**Values of elastic constant C44 and Young's modulus in crystals of space group I4/mmm**

For 13 crystals of space group I4/mmm, the elastic constant C44 and Young's modulus were calculated with MACE-MPA-0 in MACE and are given below.

```
crystal    C44 (GPa)  Young's modulus (GPa)
NiCu2Ru          106                    171
YGaIn2N4         106                    217
ZrTi2Si2          85                    115
Co4PdSi10         79                    147
Ti2RuMo2          57                    226
Nb2WMo2           55                    234
HoOs2Sn2          36                     98
Ba3In2O6          35                     91
Sr8Sb4H2O         22                     66
BaMg4             15                     19
Pb3Te2S           12                     50
Cs5Sr2As3          9                     27
CaC2               5                     58
```

The Young's modulus ranges from 19 GPa for BaMg4 to 234 GPa for Nb2WMo2. Across the table, elastic constant C44 and Young's modulus largely rise together. NiCu2Ru and Nb2WMo2 do not follow this: NiCu2Ru has the higher elastic constant C44 (106 GPa against 55 GPa), but its Young's modulus is lower (171 GPa against 234 GPa). Likewise, BaMg4 has a higher elastic constant C44 than CaC2 (15 GPa vs. 5 GPa) but the lower Young's modulus of the two (19 GPa vs. 58 GPa).